Let's start with the table. It holds the minimum direct gap, electron affinity, ionisation energy and surface energy of 9 films with (11-20) faces, all computed with PBE in Quantum ESPRESSO 7.5.

\begin{tabular}{lrrrrrr}
\hline
crystal & crystal structure & film & minimum direct gap (eV) & electron affinity (eV) & ionisation energy (eV) & surface energy (J/m²) \\
\hline
ZnGeN2(11-20) & R3m & 4.8 Å & 0.85 & 5.017 & 5.597 & 1.22 \\
Ga5As3P2(11-20) & R3m & 8.0 Å & 1.42 & 3.956 & 5.116 & 0.60 \\
SnPb2Se2S(11-20) & P3m1 & 4.3 Å & 1.56 & 3.265 & 4.678 & 0.15 \\
TiHgN2(11-20) & P3m1 & 5.1 Å & 1.47 & 3.313 & 4.627 & 0.93 \\
Cd2AsCl(11-20) & P3m1 & 6.8 Å & 1.04 & 4.233 & 5.268 & 0.14 \\
MgZn2CdS4(11-20) & P3m1 & 6.0 Å & 2.50 & 3.641 & 6.133 & 0.41 \\
SrZn2Sb2(11-20) & P-3m1 & 9.1 Å & 0.80 & 3.094 & 3.825 & 0.40 \\
Si2GeC(11-20) & R3m & 3.6 Å & 1.06 & 4.127 & 5.008 & 0.75 \\
Ca2NCl(11-20) & P-3m1 & 5.4 Å & 0.49 & 2.231 & 2.688 & 0.88 \\
\hline
\end{tabular}

- The electron affinity spans from 2.231 eV for Ca2NCl(11-20) up to 5.017 eV for ZnGeN2(11-20).
- In general, a larger electron affinity comes with a higher ionisation energy in this table, with some exceptions.
- Cd2AsCl(11-20) and MgZn2CdS4(11-20) go against the trend. Cd2AsCl(11-20) has the larger electron affinity of the two (4.233 eV versus 3.641 eV), but its ionisation energy of 5.268 eV is lower than the 6.133 eV we get for MgZn2CdS4(11-20).